The ionisation energy and mean nearest-neighbour distance of films with (100) faces that contain phosphorus

None of the values in this table are measured. The ionisation energy and mean nearest-neighbour distance of these 10 films with (100) faces that contain phosphorus come from PBE calculations carried out in VASP.

\begin{tabular}{lrrrr}
\hline
crystal & crystal structure & film & ionisation energy (eV) & mean nearest-neighbour distance (Å) \\
\hline
In3AsP2(100) & I-4m2 & 6.4 Å & 5.1 & 2.59 \\
In5AsP4(100) & Imm2 & 4.2 Å & 5.3 & 2.53 \\
Ga2SbAsP2(100) & Imm2 & 5.9 Å & 5.1 & 2.49 \\
Ga5Sb2As2P(100) & Imm2 & 8.3 Å & 4.8 & 2.48 \\
Al5As4P(100) & Imm2 & 4.0 Å & 5.7 & 2.38 \\
Al2Ga3AsP4(100) & Imm2 & 7.9 Å & 5.4 & 2.36 \\
Al4GaP5(100) & I-4m2 & 5.8 Å & 5.6 & 2.35 \\
Al3AsP2(100) & Pmn2\_1 & 3.9 Å & 5.9 & 2.33 \\
Mg3PN(100) & Pnma & 8.9 Å & 3.4 & 2.17 \\
AlGa2P2N(100) & Imm2 & 5.5 Å & 5.1 & 2.13 \\
\hline
\end{tabular}

If you look for a link between ionisation energy and mean nearest-neighbour distance in these data, you will not find a clear one. The mean ionisation energy is 5.5 eV for the 5 crystals that contain aluminium and 4.7 eV for all the others. If we sort the table by ionisation energy, Al3AsP2(100) comes out on top with 5.9 eV and Mg3PN(100) at the bottom with 3.4 eV.